What follows is a table of c-axis phonon-limited resistivity at 300 K and lattice parameter c for 7 crystals of space group P6_322, computed with PBEsol in the unnamed code.

```
crystal	c-axis phonon-limited resistivity at 300 K (μΩ cm)	c (Å)
Ni3C	11.8	4.273
ReO3	12.6	4.445
Ni3N	15.4	4.238
Mg3N	25.3	5.113
W3N	42.0	4.717
Zr3N	42.9	5.220
Mo3N	44.8	4.719
```

For Ni3C the c-axis phonon-limited resistivity at 300 K is 11.8 μΩ cm, the lowest in the set, whereas Mo3N reaches 44.8 μΩ cm, the highest. In general, a higher c-axis phonon-limited resistivity at 300 K comes with a larger lattice parameter c in this table. Against the tendency, Ni3N and Ni3C stand the other way round in lattice parameter c: Ni3N has the higher c-axis phonon-limited resistivity at 300 K (15.4 μΩ cm vs. 11.8 μΩ cm), but a lattice parameter c of 4.238 Å, which is smaller than 4.273 Å.